# Computed distance to the site's neighbours and change in volume per atom for point defects in crystals that contain antimony

For 16 point defects in crystals that contain antimony, we calculated the distance to the site's neighbours and change in volume per atom. The calculations used r2SCAN and were carried out in VASP.

| crystal | crystal structure | defect | mean distance to neighbours (Å) | change in volume (%) |
|---|---|---|---|---|
| AlGa2SbAs2 | P3m1 | Te-doped, cell of 24 atoms | 2.748 | 3.275 |
| In7Sb5As2 | R3m | 14.3% Pb | 2.837 | 2.990 |
| AlGa5Sb6 | P3m1 | Pb-doped, cell of 36 atoms | 2.920 | 2.646 |
| AlIn2SbP2 | I-4m2 | Pb-doped, cell of 30 atoms | 2.816 | 1.497 |
| InSb | zinc blende | Ca-doped, cell of 32 atoms | 3.021 | 1.321 |
| ZnSnSb2 | I-42d | 25% Ag | 2.691 | 0.891 |
| In6SbAs5 | P3m1 | S-doped, cell of 36 atoms | 2.695 | 0.301 |
| IrSb3 | Im-3 | Ru-doped, cell of 32 atoms | 2.611 | 0.006 |
| In3SbP2 | P3m1 | Se-doped, cell of 24 atoms | 2.758 | -0.533 |
| ScPtSb | half-Heusler | Fe-doped, cell of 24 atoms | 2.707 | -0.591 |
| CdSb | Pbca | 12.5% Al | 2.863 | -0.709 |
| Al7Sb2P5 | R3m | Ru-doped, cell of 42 atoms | 2.334 | -0.770 |
| TaCd2SbAs4 | Pmm2 | Si-doped, cell of 32 atoms | 2.601 | -0.883 |
| Al2GaIn3Sb3As3 | Cm | 16.7% Ge | 2.603 | -1.008 |
| InAlSb2 | P-4m2 | Ge-doped, cell of 32 atoms | 2.557 | -1.361 |
| Al3InSb4 | P-43m | 25% Ge | 2.539 | -5.146 |

Of all the crystals here, Ca-doped InSb has the largest distance to the site's neighbours, at 3.021 Å. Ru-doped Al7Sb2P5 has the smallest, at 2.334 Å. As a rule, the distance to the site's neighbours is larger where the change in volume per atom is larger. Compare ZnSnSb2 with 25% Ag with CdSb with 12.5% Al. The change in volume per atom is 0.891 % for ZnSnSb2 with 25% Ag and -0.709 % for CdSb with 12.5% Al. The distance to the site's neighbours is 2.691 Å for ZnSnSb2 with 25% Ag and 2.863 Å for CdSb with 12.5% Al. So ZnSnSb2 with 25% Ag has the larger change in volume per atom but the smaller distance to the site's neighbours.